Volume per atom and elastic constant C13 across crystals of three elements

Below are the volume per atom and elastic constant C13 of 9 crystals of three elements, all computed with MACE-MPA-0 using MACE.

```
crystal,structure,volume per atom (Å³),C13 (GPa)
BaZrS3,P6_3/mmc,26.55,18.70
ZnCS3,R-3c,17.68,41.62
VMnAs2,P-3m1,15.85,73.29
Co4AgRh,P-6,12.88,102.50
TaNb3N4,P-6m2,10.85,226.63
Ga3InSb4,R3m,31.37,25.20
CaCuO2,P4/mmm,12.10,37.52
In3As2P,P3m1,28.63,35.80
Co10NiCu,P3m1,10.97,103.39
```

Ga3InSb4 has the largest volume per atom in the table, 31.37 Å³, and TaNb3N4 the smallest volume per atom, 10.85 Å³. Where the volume per atom is larger, the elastic constant C13 is usually lower. Compare VMnAs2 and CaCuO2: the volume per atom of VMnAs2 is larger (15.85 Å³ against 12.10 Å³), but its elastic constant C13 is higher (73.29 GPa against 37.52 GPa). Similar volume per atom does not mean similar elastic constant C13: TaNb3N4 and Co10NiCu have 10.85 Å³ and 10.97 Å³, but 226.63 GPa and 103.39 GPa.